### Computed mean nearest-neighbour distance, band gap and formation energy for a set of crystals that contain tellurium

The following table reports calculated mean nearest-neighbour distance, band gap and formation energy for 13 crystals that contain tellurium, obtained with PBEsol in VASP 6.6.1.

```
crystal             mean nearest-neighbour distance (Å)  band gap (eV)  formation energy (eV/atom)
MgZnHgTe3 (Imm2)                                 2.7197          0.674                       −0.44
Sc4Te2Se (R-3m)                                  2.8102          0.000                       −1.08
MgPb2TeSe2 (Imm2)                                2.8847          0.614                       −0.64
GeSb2Te4 (R-3m)                                  2.9821          0.000                       −0.01
BiSbTe2Se2 (C2/m)                                2.7084          0.302                       −0.16
ZnIn2Te4 (I-42m)                                 2.6978          0.614                       −0.32
TaAg3Te2Se2 (Cmm2)                               2.5718          1.275                       −0.28
Cd2Hg2TeSe3 (P3m1)                               2.6712          0.000                       −0.34
NiTeSe (P3m1)                                    2.4569          0.000                       −0.30
Sc2Ni2SnTe (R3m)                                 2.5826          0.193                       −0.85
Ge4SnTe2Se3 (R3m)                                2.7809          0.279                       −0.21
Cd4PbTe4Se (R3m)                                 2.7883          0.580                       −0.34
AlAuTe2 (P3m1)                                   2.6450          0.000                       −0.13
```

We find no evident connection between the formation energy and the band gap for this set of crystals. It is well established that PBEsol tends to give band gaps smaller than those measured.